Here we compare 10 films with (11-20) faces by their surface energy and mean nearest-neighbour distance. The values are not measured but calculated, with PET-OMat-S in UPET 0.3.1.

```
crystal            crystal structure   film  surface energy (J/m²)  mean nearest-neighbour distance (Å)
Nb2CS(11-20)                P6_3/mmc  4.9 Å                  1.814                                 2.24
YAuGe(11-20)                  P6_3mc  4.4 Å                  1.102                                 2.78
CaMg(11-20)                     R-3m  7.4 Å                  0.431                                 3.31
Na2TaNbO6(11-20)                 R-3  5.5 Å                  0.675                                 1.96
In5As2P3(11-20)                  R3m  8.4 Å                  0.502                                 2.58
Li2Zn2AsP(11-20)                 R3m  6.2 Å                  0.519                                 2.46
MgZr(11-20)                     R-3m  9.1 Å                  1.240                                 2.98
AlBN2(11-20)                    P3m1  7.2 Å                  1.019                                 1.60
Ga4SbAsP2(11-20)                 R3m  8.1 Å                  0.495                                 2.42
Al2In3AsP4(11-20)                R3m  4.0 Å                  0.487                                 2.41
```

The mean nearest-neighbour distance ranges from 1.60 Å for AlBN2(11-20) to 3.31 Å for CaMg(11-20). The mean nearest-neighbour distance and the surface energy of these crystals do not appear to be related in any clear way.